### Mean nearest-neighbour distance, density and band gap of crystals of three elements

The table lists mean nearest-neighbour distance, density and band gap for 11 crystals of three elements, all calculated with PBE+D4 in CP2K.

| crystal | structure | mean nearest-neighbour distance (Å) | density (g/cm³) | band gap (eV) |
|---|---|---|---|---|
| BaSr2Cl6 | P-6 | 3.057 | 3.60 | 4.7 |
| CaCd2P2 | P-3m1 | 2.695 | 4.89 | 0.9 |
| Bi2TeO2 | I4/mmm | 2.579 | 9.36 | 0.0 |
| AlInAs2 | R3m | 2.513 | 4.71 | 0.4 |
| AgBiO2 | P4mm | 2.311 | 9.54 | 0.0 |
| AuBiO2 | P4mm | 2.308 | 11.67 | 0.0 |
| Ga2PN | P3m1 | 2.075 | 4.89 | 0.0 |
| Ga4PN3 | Imm2 | 1.973 | 5.36 | 0.3 |
| LiAlO2 | R-3m | 1.962 | 3.40 | 6.4 |
| Si2N2O | Cmc2_1 | 1.672 | 2.81 | 5.9 |
| B4PN3 | Imm2 | 1.513 | 2.31 | 0.6 |

On the whole, crystals with a larger band gap have a lower density, though not without exception. Against the trend, BaSr2Cl6 has a density of 3.60 g/cm³, higher than the 2.31 g/cm³ of B4PN3, even though its band gap of 4.7 eV is larger than the 0.6 eV of B4PN3. For the 3 entries that contain bismuth, the mean band gap comes to 0.0 eV, against 2.4 eV for the others.